**On the work function and mean nearest-neighbour distance of films that contain cadmium**

Calculations with PBE in GPAW were made for 18 films that contain cadmium, and the work function and mean nearest-neighbour distance obtained from them are listed below.

| crystal | crystal structure | film | work function (eV) | mean nearest-neighbour distance (Å) |
|---|---|---|---|---|
| ZnCd(11-20) | – | 9 Å, Cd at the surface | 3.97 | 2.734 |
| ScZn2Cd(0001) | – | 7 Å, Zn at the surface | 3.88 | 2.913 |
| NaCdAu2Ge2(100) | Imm2 | 6.4 Å | 3.93 | 2.689 |
| Mg3Zn5Cd2(100) | – | 8 Å, Cd at the surface | 4.03 | 2.761 |
| ScCd3(0001) | – | 7 Å, Cd at the surface | 3.99 | 3.082 |
| MgZn2CdO4(010) | Amm2 | 8.0 Å | 5.00 | 1.858 |
| Mg2ScCd(0001) | – | 7 Å, Mg at the surface | 3.87 | 3.074 |
| MgZn3Cd2(11-20) | – | 9 Å, Mg at the surface | 3.51 | 2.718 |
| SrCaCdPd(010) | – | 8 Å, Sr at the surface | 2.72 | 2.884 |
| Zn3Cd2Ag(11-20) | – | 9 Å, Ag at the surface | 3.89 | 2.680 |
| Li3Al5Cd2(110) | – | 11 Å, Cd at the surface | 3.78 | 2.753 |
| CdAu3(111) | Cu3Au type | 4.9 Å | 4.65 | 2.958 |
| Al6Cd2Ge(100) | – | 9 Å, Ge at the surface | 3.90 | 2.766 |
| Mg6CdPd(0001) | – | 10 Å, Pd at the surface | 3.88 | 2.919 |
| In3Cd(0001) | P6_3/mmc | 5.4 Å | 3.97 | 3.293 |
| ScCdHg2(0001) | – | 7 Å, Hg at the surface | 4.04 | 3.112 |
| CdO(110) | rock salt | 20.3 Å | 4.96 | 2.340 |
| CdCu2(110) | I4/mmm | 4.4 Å | 4.05 | 2.508 |

The largest work function in the table was that of MgZn2CdO4(010), 5.00 eV, and the smallest was that of SrCaCdPd(010), 2.72 eV. Between the work function and the mean nearest-neighbour distance, no clear relation could be made out for these crystals. The crystals NaCdAu2Ge2(100) and In3Cd(0001) had nearly the same work function, 3.93 eV and 3.97 eV, but clearly different values of the mean nearest-neighbour distance: 2.689 Å and 3.293 Å.